The following table contains 6 films with (10-10) faces. For each, the electron affinity, minimum direct gap and ionisation energy were computed with PBE+D4 in CP2K 2026.2. Prior to these calculations, all structures were relaxed with PBEsol.

| crystal | crystal structure | film | electron affinity (eV) | minimum direct gap (eV) | ionisation energy (eV) |
|---|---|---|---|---|---|
| SiC(10-10) | P6_3mc | 5.3 Å, H-capped | 1.7 | 3.4 | 5.11 |
| ZnTe(10-10) | wurtzite | 7.4 Å | 3.3 | 1.8 | 5.12 |
| GaN(10-10) | wurtzite | 8.3 Å | 4.0 | 1.7 | 5.64 |
| ZnS(10-10) | P6_3mc | 7.6 Å | 4.1 | 1.0 | 5.06 |
| BP(10-10) | wurtzite | 16.5 Å | 4.5 | 1.5 | 5.00 |
| ZnO(10-10) | wurtzite | 11.2 Å | 4.9 | 1.0 | 5.84 |

Crystals with a larger minimum direct gap tend to have a smaller electron affinity, although the relation is not strict. Not every pair follows the trend, however. BP(10-10) has a larger minimum direct gap than ZnS(10-10), with 1.5 eV compared with 1.0 eV, but its electron affinity of 4.5 eV is larger than the 4.1 eV of ZnS(10-10). The mean minimum direct gap is 1.3 eV for the 3 crystals that contain zinc and 2.2 eV for all other crystals in the table.